**Table of volume per atom and formation energy for a set of crystals that contain chromium**

For 10 crystals that contain chromium, the volume per atom and formation energy have been calculated with PBE, using VASP. The results are collected in the table below. The column for mean atomic mass requires no calculation, since it is determined by the formula.

```
crystal,volume per atom (Å³),mean atomic mass (u),formation energy (eV/atom)
CrWO6 (P4/mmm),13.1,41.48,-1.64
CrW2MoO12 (I4/mmm),13.6,44.23,-1.82
Cr2GeP (P-6m2),13.0,51.90,-0.25
CrBiO3 (P4mm),12.4,61.79,-1.51
Y2Cr3Ge5 (C2/c),17.7,69.70,-0.33
Pr2CrC2 (Pnma),18.0,71.57,-0.10
CrW3Mo2N6 (C2/m),10.0,73.29,-0.32
CrWP2 (P3m1),13.5,74.45,-0.45
ZrCrAgSe4 (P2/m),23.6,81.00,-0.76
Ta7Cr3B8 (P6/mmm),11.1,83.84,-0.72
```

No clear relation between mean atomic mass and volume per atom is apparent in this table. The values of volume per atom are bounded by those of ZrCrAgSe4 and CrW3Mo2N6, at 23.6 Å³ and 10.0 Å³ respectively.